Below, 9 selenium-doped crystals that contain sulfur are compared by their gap between filled and empty levels, distance to the site's neighbours and change in volume per atom. Every entry is a calculated result, obtained with r2SCAN in the unnamed plane-wave code.

| crystal | crystal structure | defect | gap between filled and empty levels (eV) | mean distance to neighbours (Å) | change in volume (%) |
|---|---|---|---|---|---|
| SrS | rock salt | Se-doped, cell of 54 atoms | 2.91 | 3.074 | 0.5 |
| GeS2 | I-42d | Se-doped, cell of 48 atoms | 2.86 | 2.351 | 0.5 |
| ZnCd5S6 | P3m1 | Se-doped, cell of 36 atoms | 1.61 | 2.571 | 0.7 |
| AgGaS2 | I-42d | Se-doped, cell of 32 atoms | 1.52 | 2.528 | 0.9 |
| Sc2S3 | Fddd | Se-doped, cell of 40 atoms | 1.34 | 2.674 | 0.5 |
| ZnCdHgS3 | Cm | Se-doped, cell of 36 atoms | 1.06 | 2.624 | 0.7 |
| Ag3AsS4 | Pmn2_1 | Se-doped, cell of 32 atoms | 0.80 | 2.596 | 0.3 |
| Pb3TeS2 | P-3m1 | Se-doped, cell of 24 atoms | 0.56 | 3.128 | -1.3 |
| CdCu2SnS4 | I-42m | Se-doped, cell of 32 atoms | 0.27 | 2.515 | 0.9 |

The gap between filled and empty levels ranges from 0.27 eV for Se-doped CdCu2SnS4 to 2.91 eV for Se-doped SrS. The gap between filled and empty levels and the distance to the site's neighbours appear to vary independently of each other within this set. The gap between filled and empty levels hardly separates Se-doped SrS (2.91 eV) from Se-doped GeS2 (2.86 eV). The distance to the site's neighbours does, with 3.074 Å against 2.351 Å.